**Table of density, bulk modulus and elastic constant C13 for crystals that contain oxygen**

Calculated values only: density, bulk modulus and elastic constant C13 of 13 crystals that contain oxygen, obtained with UPET 0.3.1 at the PET-MAD-S 1.6 level. Mean atomic mass follows from the chemical formula alone and is given for comparison.

| crystal | structure | mean atomic mass (u) | density (g/cm³) | bulk modulus (GPa) | C13 (GPa) |
|---|---|---|---|---|---|
| CsLiTeO4 | I-4 | 47 | 3.8 | 27.9 | 17 |
| MgO | wurtzite | 20 | 2.8 | 114.6 | 98 |
| AlPO4 | I-4 | 20 | 2.2 | 28.9 | 18 |
| GaIn2BiO6 | R3 | 60 | 8.0 | 150.6 | 92 |
| WO2 | rutile | 72 | 10.9 | 275.7 | 127 |
| Al2O3 | R-3c | 20 | 4.0 | 238.6 | 106 |
| Ba2TiMoO6 | P4/mmm | 51 | 6.6 | 169.3 | 101 |
| TiO2 | rutile | 27 | 4.3 | 216.5 | 151 |
| CaWO4 | I4_1/amd | 48 | 5.3 | 79.7 | 47 |
| CsRe2BiO8 | P-3m1 | 70 | 5.2 | 17.8 | 13 |
| Li8TiO6 | P6_3cm | 13 | 2.3 | 81.5 | 47 |
| BaCdW2O8 | I-4 | 62 | 7.1 | 81.9 | 63 |
| VInPb2O6 | P4/mmm | 68 | 8.6 | 158.3 | 102 |

Crystals with a higher bulk modulus mostly have a higher elastic constant C13 as well, though not in every case. Compare GaIn2BiO6 with MgO. The bulk modulus of GaIn2BiO6 is 150.6 GPa, that of MgO 114.6 GPa, and yet the elastic constant C13 of GaIn2BiO6 (92 GPa) is lower than that of MgO (98 GPa).